Calculated maximum gap near the Fermi level and change in volume per atom of silicon-doped crystals

The following values of maximum gap near the Fermi level and change in volume per atom were obtained from PBEsol calculations in the unnamed plane-wave code for 14 silicon-doped crystals.

```
crystal     crystal structure                      defect  max. gap near the Fermi level (eV)  change in volume (%)
GaInN2                     Cm  Si-doped, cell of 36 atoms                                0.42                  -0.5
AlGa5As3P3                 Pm  Si-doped, cell of 24 atoms                                0.85                  -0.2
WO3                    P4/nmm  Si-doped, cell of 32 atoms                                0.89                  -3.7
GaInP2                  P-4m2  Si-doped, cell of 32 atoms                                0.96                  -1.4
AlInAsP                  Pmm2  Si-doped, cell of 32 atoms                                0.97                   0.6
BaO2                   I4/mmm  Si-doped, cell of 24 atoms                                1.19                   7.1
Al7GaAs8                P-4m2  Si-doped, cell of 32 atoms                                1.26                  -0.6
LiC2O2                   C2/m  Si-doped, cell of 50 atoms                                1.56                   1.5
MgAlInSe4                 I-4  Si-doped, cell of 56 atoms                                1.71                   0.8
AlGa2N3                  Imm2  Si-doped, cell of 30 atoms                                2.55                  -0.7
YNbGe2O8                  I-4  Si-doped, cell of 24 atoms                                2.72                  -1.7
Sc2AlGaO6                  R3  Si-doped, cell of 40 atoms                                4.30                  -1.0
Sc2Ge2O7                 C2/m  Si-doped, cell of 33 atoms                                4.43                  -1.7
Li2PNO2                Cmc2_1  Si-doped, cell of 36 atoms                                5.46                   1.5
```

Within this table, the maximum gap near the Fermi level and the change in volume per atom appear to be unrelated. The 7 crystals that contain oxygen have a mean maximum gap near the Fermi level of 2.94 eV, while the others have a mean of 1.25 eV. Among these crystals, the maximum gap near the Fermi level of Si-doped Li2PNO2 is the largest, at 5.46 eV. That of Si-doped GaInN2 is the smallest, at 0.42 eV.